Calculations with PBE in SIESTA have now been completed for 8 crystals that contain copper, and the table presents the resulting mean nearest-neighbour distance, density and density of states near the Fermi level. The mean atomic mass is given by the composition and is therefore independent of the calculations reported here.

| crystal | structure | mean atomic mass (u) | mean nearest-neighbour distance (Å) | density (g/cm³) | DOS within 0.2 eV of the Fermi level (states/eV per atom) |
|---|---|---|---|---|---|
| TlCu2Se2 | I4/mmm | 97.9 | 2.701 | 7.28 | 0.53 |
| Cd4CuAs3 | P-6m2 | 92.2 | 2.788 | 6.94 | 0.33 |
| Al3CuPd3Pt | P4mm | 82.4 | 2.631 | 9.49 | 0.37 |
| InCu2 | P6_3/mmc | 80.6 | 2.626 | 8.54 | 0.20 |
| Al2Cu4Pt | R3m | 71.9 | 2.575 | 8.77 | 0.33 |
| AlGaCu6 | Pmm2 | 59.7 | 2.598 | 7.87 | 0.32 |
| Cu3AsP2Cl2 | Fmm2 | 49.8 | 2.323 | 3.96 | 0.39 |
| Al4CuRu | P4/mmm | 45.4 | 2.554 | 4.41 | 0.35 |

- Crystals with a higher mean atomic mass tend to have a larger mean nearest-neighbour distance as well, although the relation is not strict.
- One departure from the trend concerns TlCu2Se2 and Cd4CuAs3. With a mean atomic mass of 97.9 u, TlCu2Se2 lies above Cd4CuAs3 at 92.2 u, but its mean nearest-neighbour distance, 2.701 Å, is smaller than that of Cd4CuAs3, 2.788 Å.
- The largest mean nearest-neighbour distance in the table belongs to Cd4CuAs3 (2.788 Å), the smallest to Cu3AsP2Cl2 (2.323 Å).